All minimum direct gap, shear modulus, density and mean nearest-neighbour distance values in the following table come from GFN1-xTB calculations in tblite 0.8.0. The table covers 13 crystals of space group Pm.

\begin{tabular}{lrrrr}
\hline
crystal & minimum direct gap (eV) & shear modulus (GPa) & density (g/cm³) & mean nearest-neighbour distance (Å) \\
\hline
Si8GeSnC10 & 2.065 & 125.2 & 3.852 & 1.94 \\
Si5SnC6 & 1.851 & 124.2 & 3.970 & 1.92 \\
HfSi5C6 & 1.381 & 92.0 & 4.501 & 1.94 \\
Si5SnN8 & 1.772 & 73.4 & 3.807 & 1.77 \\
Si5PbN8 & 2.153 & 62.6 & 4.417 & 1.78 \\
Si2PbN4 & 0.845 & 56.9 & 5.955 & 1.84 \\
HfSi5N8 & 1.830 & 54.6 & 4.249 & 1.77 \\
ZrSi5N8 & 1.600 & 52.4 & 3.393 & 1.77 \\
ZrSi4GeN8 & 1.848 & 48.7 & 3.848 & 1.78 \\
Si5Ge3 & 0.158 & 41.2 & 3.253 & 2.44 \\
Si7Sn & 0.331 & 39.0 & 2.850 & 2.42 \\
SiGe & 0.158 & 38.1 & 3.621 & 2.45 \\
Si5Ge6Sn & 0.379 & 35.4 & 4.042 & 2.46 \\
\hline
\end{tabular}

No crystal in the table has a shear modulus above that of Si8GeSnC10 (125.2 GPa) or below that of Si5Ge6Sn (35.4 GPa). Crystals with a larger minimum direct gap mostly have a higher shear modulus as well. There are exceptions, such as ZrSi4GeN8 and HfSi5C6: ZrSi4GeN8 has the larger minimum direct gap (1.848 eV against 1.381 eV), yet its shear modulus is lower (48.7 GPa against 92.0 GPa). With minimum direct gap values of 1.851 eV and 1.848 eV, Si5SnC6 and ZrSi4GeN8 are hard to tell apart by minimum direct gap. Their shear modulus separates them clearly, 124.2 GPa against 48.7 GPa. Among the 3 crystals that contain carbon, the shear modulus averages 113.8 GPa. The remaining crystals average 50.2 GPa.